Density of states near the Fermi level and work function across films that contain molybdenum

For 10 films that contain molybdenum we calculated the density of states near the Fermi level and work function with optB88-vdW in CP2K 2026.2, and the table collects those values. One thing to keep in mind: the structures were relaxed beforehand with a different method, r2SCAN.

| crystal | crystal structure | film | DOS within 0.2 eV of the Fermi level (states/eV per atom) | work function (eV) |
|---|---|---|---|---|
| Ti3MoN2(010) | Imm2 | 4.1 Å | 1.00 | 3.4 |
| TiMoN(110) | I4_1md | 7.4 Å | 0.89 | 3.7 |
| HfNb2MoC4(010) | C2/m | 7.9 Å | 0.53 | 4.1 |
| NbMo3(0001) | R-3m | 3.7 Å | 0.96 | 4.1 |
| RuMo(11-20) | WC type | 5.5 Å | 1.12 | 4.4 |
| HfMo2Si6(001) | C222 | 6.5 Å | 0.54 | 4.5 |
| WMoSi4(110) | P4/mmm | 4.5 Å | 0.64 | 4.7 |
| Nb2Mo3(010) | C2/m | 13.5 Å | 0.77 | 4.7 |
| WMo2(110) | I4/mmm | 4.4 Å | 0.96 | 4.8 |
| W5Mo(010) | Cmmm | 4.5 Å | 1.02 | 4.8 |

For density of states near the Fermi level, the two ends are RuMo(11-20) at 1.12 states/eV per atom and HfNb2MoC4(010) at 0.53 states/eV per atom. Work function and density of states near the Fermi level don't seem to be connected in any clear way for these crystals.